# Calculated values for films with (100) faces: work function and mean nearest-neighbour distance

Each of the 9 films with (100) faces in the table has been treated with PBE in the unnamed code, and the work function and mean nearest-neighbour distance given there are the results of these calculations.

| crystal | crystal structure | film | work function (eV) | mean nearest-neighbour distance (Å) |
|---|---|---|---|---|
| LiTiO2(100) | I4_1/amd | 4.1 Å | 1.9 | 1.95 |
| Hf3Ti2N5(100) | C2/m | 9.1 Å | 4.1 | 2.09 |
| Sc3GaIn2N6(100) | C2/m | 9.7 Å | 4.2 | 2.10 |
| Ni5Pd5Pt2Si5Ge3(100) | – | 8 Å, Pt at the surface | 4.8 | 2.34 |
| CoIrSiGe(100) | – | 14 Å, Ge at the surface | 4.6 | 2.39 |
| PdRu4Si2Ge(100) | – | 10 Å, Pd at the surface | 4.6 | 2.44 |
| Al2Pt(100) | I4/mcm | 6.1 Å | 3.8 | 2.50 |
| Zr2HfTiSi4(100) | – | 8 Å, Hf at the surface | 3.6 | 2.53 |
| Cd2Ag15Pd3(100) | – | 10 Å, Cd at the surface | 4.2 | 2.87 |

Of the crystals listed, Cd2Ag15Pd3(100) has the largest mean nearest-neighbour distance, at 2.87 Å, and LiTiO2(100) the smallest, at 1.95 Å. The mean nearest-neighbour distance gives little indication of the work function here.